Computed band gap, ionisation energy and electron affinity for films with (11-20) faces that contain antimony

The following table gives band gap, ionisation energy and electron affinity for 7 films with (11-20) faces that contain antimony. The values were obtained with revTPSS, as implemented in VASP. The structures used here had been relaxed with r2SCAN in a previous step.

```
crystal             crystal structure   film  band gap (eV)  ionisation energy (eV)  electron affinity (eV)
AlGa4Sb2As3(11-20)                R3m  8.3 Å          0.876                   4.881                     4.0
AlGa2In2Sb5(11-20)                R3m  4.5 Å          1.204                   4.935                     3.7
InSb(11-20)                  wurtzite  4.6 Å          1.455                   5.057                     3.6
Al4SbAsP2(11-20)                  R3m  6.1 Å          0.156                   5.190                     5.0
B3SbAs2(11-20)                   P3m1  3.5 Å          1.124                   5.215                     4.1
AlInSbP(11-20)                    R3m  4.3 Å          1.754                   5.362                     3.6
Al5SbAs3P(11-20)                  R3m  4.0 Å          2.043                   5.697                     3.7
```

The band gap ranges from 0.156 eV for Al4SbAsP2(11-20) to 2.043 eV for Al5SbAs3P(11-20). Crystals with a larger electron affinity mostly have a smaller band gap. Al5SbAs3P(11-20) and InSb(11-20) run against this tendency. The electron affinity is 3.7 eV for Al5SbAs3P(11-20) and 3.6 eV for InSb(11-20), but the band gap of Al5SbAs3P(11-20), 2.043 eV, is larger than that of InSb(11-20), 1.455 eV.